# The band gap and net spin moment per atom of crystals that contain oxygen from calculation

Collected below are the band gap and net spin moment per atom of 11 crystals that contain oxygen, obtained from HSE06 calculations carried out with VASP. The structures used here are those obtained from a preceding relaxation with r2SCAN.

| crystal | band gap (eV) | net moment per atom (μB) |
|---|---|---|
| MnO2 (Fd-3m) | 3.0 | 1.0 |
| CaMnO3 (Pnma) | 1.7 | 0.6 |
| SrCaRu2O6 (P4/mmm) | 0.0 | 0.4 |
| LaCrTeO6 (P-31c) | 4.2 | 0.3 |
| Hf2NbMoO8 (C222) | 1.6 | 0.2 |
| Y3VO6 (P-62m) | 2.4 | 0.2 |
| SrNiWPbO6 (F-43m) | 3.9 | 0.2 |
| CaNi4O8 (R-3m) | 1.5 | 0.2 |
| VWO5 (Pmn2_1) | 1.4 | 0.1 |
| Sr2CuTeO6 (I4/m) | 3.0 | 0.1 |
| NiSnO3 (R3c) | 2.9 | 0.0 |

At the upper end of the net spin moment per atom values stands MnO2 with 1.0 μB. The lower end is held by NiSnO3, with 0.0 μB. Across these crystals, band gap and net spin moment per atom appear to vary independently of one another.